# Table of substitution energy, maximum gap near the Fermi level and maximum atomic spin moment for a set of aluminium-doped crystals

For 7 aluminium-doped crystals, the substitution energy, maximum gap near the Fermi level and maximum atomic spin moment have been calculated with PBE, using GPAW. The results are collected in the table below.

\begin{tabular}{lrrrrr}
\hline
crystal & crystal structure & defect & substitution energy (eV) & max. gap near the Fermi level (eV) & max. spin moment of an atom (μB) \\
\hline
Ge3N4 & I-43d & Al-doped, cell of 28 atoms & -1.457 & 1.51 & 0.03 \\
Mg2SiGeO6 & R3 & Al-doped, cell of 40 atoms & 1.690 & 4.33 & 0.04 \\
Si & I-43m & Al-doped, cell of 46 atoms & 1.396 & 1.14 & 0.05 \\
Si3GeSn2N8 & C2 & Al-doped, cell of 28 atoms & 0.927 & 1.51 & 0.08 \\
SiO2 & P3\_121 & Al-doped, cell of 27 atoms & 2.213 & 5.34 & 0.12 \\
GeO2 & P4\_12\_12 & Al-doped, cell of 24 atoms & -0.969 & 3.13 & 0.12 \\
Ni2SiO4 & spinel & Al-doped, cell of 28 atoms & -4.108 & 0.82 & 1.56 \\
\hline
\end{tabular}

Of the crystals in the table, Al-doped SiO2 has the highest substitution energy, at 2.213 eV, and Al-doped Ni2SiO4 the lowest, at -4.108 eV. In general, the larger the maximum gap near the Fermi level, the higher the substitution energy, with some exceptions. One departure from the trend concerns Al-doped GeO2 and Al-doped Si. With a maximum gap near the Fermi level of 3.13 eV, Al-doped GeO2 lies above Al-doped Si at 1.14 eV, but its substitution energy, -0.969 eV, is lower than that of Al-doped Si, 1.396 eV.